Crystals with the Heusler structure compared by density of states near the Fermi level, minimum optical phonon frequency and formation energy

The table collects calculated density of states near the Fermi level, minimum optical phonon frequency and formation energy for 13 crystals with the Heusler structure. The method was PBE, and the program Quantum ESPRESSO 7.5.

```
crystal,DOS within 0.2 eV of the Fermi level (states/eV per atom),min. optical phonon at Γ (cm⁻¹),formation energy (eV/atom)
NbWMo2,0.5,181.7,-0.11
FeCo2Pt,1.4,165.2,0.01
LiGa2Ru,0.4,157.5,-0.33
FeNi2Si,0.7,150.6,-0.29
MnInNi2,0.7,147.2,-0.09
TiNi2Au,1.0,145.2,-0.31
LiIn2Ru,0.5,140.9,-0.13
MnTlNi2,0.7,135.0,0.17
LiPd2Ge,0.5,121.5,-0.59
Hf2NiRu,0.8,120.4,-0.55
LiAg2Sn,0.2,84.6,-0.23
LiAg2Pb,0.3,75.6,-0.13
RuWMo2,1.3,-51.1,0.19
```

There is no obvious connection here between density of states near the Fermi level and minimum optical phonon frequency.

A negative entry in this table of phonon frequencies should be read as an imaginary frequency, and it indicates that the structure is unstable in this form.